Calculated density, volume per atom and minimum direct gap are tabulated for 13 crystals that contain antimony. Calculations were done with PBE in VASP. Mean atomic masses are taken from the formulas, not from the calculations.

```
crystal,structure,density (g/cm³),volume per atom (Å³),mean atomic mass (u),minimum direct gap (eV)
Cs5AuSb2,R-3m,4.826,47.523,138.1,1.17
Pb2SbCl,P3m1,6.288,37.740,142.9,0.71
Sb4Te5Se,Cm,5.975,33.462,120.4,0.27
Al4GaIn2Sb7,Imm2,4.690,31.855,90.0,0.30
Al5Bi2Sb3,R3m,4.856,31.396,91.8,0.33
SrMg2Sb2,P-3m1,4.093,30.812,76.0,1.50
Sb2Se3,Pnma,5.362,29.754,96.1,0.79
Na4Ag2SbAs,Amm2,4.164,25.142,63.0,0.65
Li3Sb,P6_3/mmc,2.996,19.754,35.6,1.82
Zr2Co2BiSb,R3m,8.966,19.480,105.2,1.01
Ba2TaSbO6,Fm-3m,7.091,15.769,67.3,1.85
B4SbAsP2,Cm,4.518,13.869,37.7,1.03
B5SbAs2P2,I-4m2,4.641,13.867,38.8,0.36
```

- A tendency is seen: as the density rises, the mean atomic mass mostly rises with it.
- The trend is not followed by Ba2TaSbO6 and Cs5AuSb2. The density of Ba2TaSbO6 is higher (7.091 g/cm³, against 4.826 g/cm³ for Cs5AuSb2), while the mean atomic mass of Ba2TaSbO6, at 67.3 u, is lower than the 138.1 u of Cs5AuSb2.
- Volume per atom: 47.523 Å³ for Cs5AuSb2, 15.769 Å³ for Ba2TaSbO6. This accounts for the lower density of Cs5AuSb2, even though its atoms are heavier, because density is mean atomic mass divided by volume per atom.
- A further exception is found for B5SbAs2P2 and SrMg2Sb2: B5SbAs2P2 has the higher density (4.641 g/cm³ against 4.093 g/cm³), yet its mean atomic mass is lower than that of SrMg2Sb2 (38.8 u against 76.0 u).
- SrMg2Sb2 has the heavier atoms but is still less dense than B5SbAs2P2. Its atoms take up more room (30.812 Å³ against 13.867 Å³ per atom), and density is mean atomic mass over volume per atom. That explains the difference.